# Crystals of three elements compared by band gap and effective electron mass

We calculated the band gap and effective electron mass of 10 crystals of three elements. The method was GLLB-SC, and the runs were done in GPAW. The geometries were fixed in advance. They had been relaxed with PBEsol.

```
crystal  structure  band gap (eV)  electron mass (mₑ)
Pb2SeS       Fd-3m          0.827                0.16
ZrHfSe4      P-4m2          0.901                0.47
HgPbSe2       P3m1          0.949                0.17
Zn3WN4        P2_1          1.438                1.21
Ba2PI         R-3m          2.799                0.48
GaCuI4         I-4          3.014                0.76
GaInO3         R-3          3.708                0.25
Cd2HgF6       C2/m          4.799                0.49
CdTiO3         R-3          5.240                1.37
ScBO3         R-3c          7.851                1.53
```

ScBO3 has the largest effective electron mass here, 1.53 mₑ. Pb2SeS has the smallest, 0.16 mₑ. Put the effective electron mass next to the band gap. Where the effective electron mass is larger, the band gap is mostly larger as well.

Not every pair follows this. For Zn3WN4, the effective electron mass is 1.21 mₑ, above the 0.25 mₑ of GaInO3. But the band gap of Zn3WN4 is 1.438 eV, which is smaller than the 3.708 eV of GaInO3. Look at the 3 crystals that contain selenium. On average their effective electron mass is 0.27 mₑ. For the rest it is 0.87 mₑ.